The table below lists the formation energy and net spin moment per atom of 10 crystals that contain nickel, calculated with PBEsol in Quantum ESPRESSO 7.5. Keep in mind that the mean atomic mass comes straight from the formula, not from the calculations.

```json
[
  {"crystal": "Co2NiPt", "structure": "P4mm", "formation energy (eV/atom)": 0.0531, "mean atomic mass (u)": 93, "net moment per atom (μB)": 1.152},
  {"crystal": "MgNi3O4", "structure": "Pm-3m", "formation energy (eV/atom)": -1.1953, "mean atomic mass (u)": 33, "net moment per atom (μB)": 0.000},
  {"crystal": "Co2Ni5", "structure": "Immm", "formation energy (eV/atom)": -0.0044, "mean atomic mass (u)": 59, "net moment per atom (μB)": 0.939},
  {"crystal": "MnFeNi9Pd", "structure": "Amm2", "formation energy (eV/atom)": -0.0388, "mean atomic mass (u)": 62, "net moment per atom (μB)": 0.997},
  {"crystal": "Co2Ni", "structure": "CdI2 type", "formation energy (eV/atom)": 0.0024, "mean atomic mass (u)": 59, "net moment per atom (μB)": 1.298},
  {"crystal": "MnFe2Ni9", "structure": "Cmmm", "formation energy (eV/atom)": -0.0958, "mean atomic mass (u)": 58, "net moment per atom (μB)": 1.222},
  {"crystal": "CoNi2Sn2S2", "structure": "C2/m", "formation energy (eV/atom)": -0.4320, "mean atomic mass (u)": 68, "net moment per atom (μB)": 0.135},
  {"crystal": "Mn2Fe2Ni11Pd", "structure": "Amm2", "formation energy (eV/atom)": -0.0876, "mean atomic mass (u)": 61, "net moment per atom (μB)": 1.225},
  {"crystal": "Li3Co2NiO6", "structure": "C2/m", "formation energy (eV/atom)": -1.5031, "mean atomic mass (u)": 24, "net moment per atom (μB)": 0.083},
  {"crystal": "Al2Ni9Ge", "structure": "P-3m1", "formation energy (eV/atom)": -0.3951, "mean atomic mass (u)": 55, "net moment per atom (μB)": 0.120}
]
```

In general, where the net spin moment per atom is larger, the formation energy is higher too, with some exceptions. It does not hold for MnFe2Ni9 and Co2Ni5. Here the crystal with the larger net spin moment per atom, MnFe2Ni9 (1.222 μB against 0.939 μB), is also the one whose formation energy is lower (−0.0958 eV/atom against −0.0044 eV/atom). The 3 crystals that contain iron have a mean net spin moment per atom of 1.148 μB, the others one of 0.532 μB.